We computed minimum direct gap, effective electron mass and effective hole mass with rev-vdW-DF2 in CP2K 2026.2 for 6 crystals that contain phosphorus, and the table gives the results. The crystal structures had been relaxed beforehand, using PBEsol. The mean atomic mass in the table is not a calculated result: it follows directly from the chemical formula.

```
crystal	structure	minimum direct gap (eV)	electron mass (mₑ)	hole mass (mₑ)	mean atomic mass (u)
AlGaIn3P5	Imm2	1.08	0.099	0.19	60
GaAlP2	P3m1	1.56	0.281	0.31	40
B2PN	P-4m2	0.51	0.283	0.28	17
AlBP2	P3m1	1.28	0.292	0.42	25
AlInP2	P3m1	1.54	0.364	0.29	51
ScAlP2	P3m1	1.78	0.768	2.31	33
```

The minimum direct gap and the effective hole mass move in the same direction for most of these crystals, with a larger minimum direct gap generally meaning a larger effective hole mass. The tendency does not hold for AlGaIn3P5 and B2PN. The minimum direct gap is 1.08 eV for AlGaIn3P5 and 0.51 eV for B2PN, while the effective hole mass is 0.19 mₑ and 0.28 mₑ respectively, so the effective hole mass of AlGaIn3P5 is smaller. Looking at the effective hole mass, ScAlP2 sits at the top with 2.31 mₑ, while AlGaIn3P5 is at the bottom with 0.19 mₑ.